**The density of states near the Fermi level and surface energy of films that contain arsenic, as calculated**

The table below gives the density of states near the Fermi level and surface energy of 11 films that contain arsenic, as calculated with PBEsol in Quantum ESPRESSO.

```
crystal,crystal structure,film,DOS within 0.2 eV of the Fermi level (states/eV per atom),surface energy (J/m²)
TiAs2(010),Pnnm,9.8 Å,0.698,1.18
Mo2AsP(100),Pmn2_1,8.2 Å,0.769,2.07
HfAs(11-20),P6_3/mmc,9.4 Å,0.539,1.67
BaRh2As2(101),I4/mmm,3.8 Å,1.180,1.10
CsZr2As2(100),I4/mmm,6.8 Å,0.665,0.97
MnAsO3(11-20),R3m,10.9 Å,0.167,0.65
BeGeAs2(11-20),R3m,5.7 Å,0.278,0.85
Fe2AsI(11-20),P-6m2,3.7 Å,1.153,0.39
CoNiSbAs(11-20),P3m1,7.4 Å,0.773,1.19
Ta3As2P(010),Imm2,5.1 Å,0.710,2.88
Ru2AsP(100),Pmn2_1,4.8 Å,1.029,1.72
```

No clear relation between the density of states near the Fermi level and the surface energy can be seen in this table. The density of states near the Fermi level ranges from 0.167 states/eV per atom for MnAsO3(11-20) to 1.180 states/eV per atom for BaRh2As2(101). A clear difference in surface energy (1.18 J/m² against 2.88 J/m²) is found between TiAs2(010) and Ta3As2P(010), even though their densities of states near the Fermi level (0.698 states/eV per atom and 0.710 states/eV per atom) are close.